## A table of band gap and effective electron mass for crystals that contain selenium

Listed in the table are the band gap and effective electron mass of 6 crystals that contain selenium, computed with PBEsol+D3(BJ) using the GPAW code. Keep in mind that a different method, HSE06, was used to relax the crystal structures before these calculations were done. The mean atomic mass was not obtained from the calculations but simply worked out from each formula.

| crystal | band gap (eV) | mean atomic mass (u) | electron mass (mₑ) |
|---|---|---|---|
| CdAg2SiSe2S2 (C2) | 0.549 | 72.29 | 0.123 |
| Mg3ZnSe4 (P-43m) | 1.985 | 56.77 | 0.159 |
| SnSe2 (I-42d) | 1.367 | 92.22 | 0.248 |
| SnSeS (I2_12_12_1) | 1.636 | 76.58 | 0.300 |
| SnSeS (Pc) | 1.605 | 76.58 | 0.305 |
| Na3AsSe4 (I-43m) | 0.605 | 57.47 | 0.814 |

In this table the effective electron mass and the mean atomic mass show no clear relation to each other. At one end of the range is Na3AsSe4, whose effective electron mass is largest in the table at 0.814 mₑ, and at the other end is CdAg2SiSe2S2, whose effective electron mass is smallest, at 0.123 mₑ.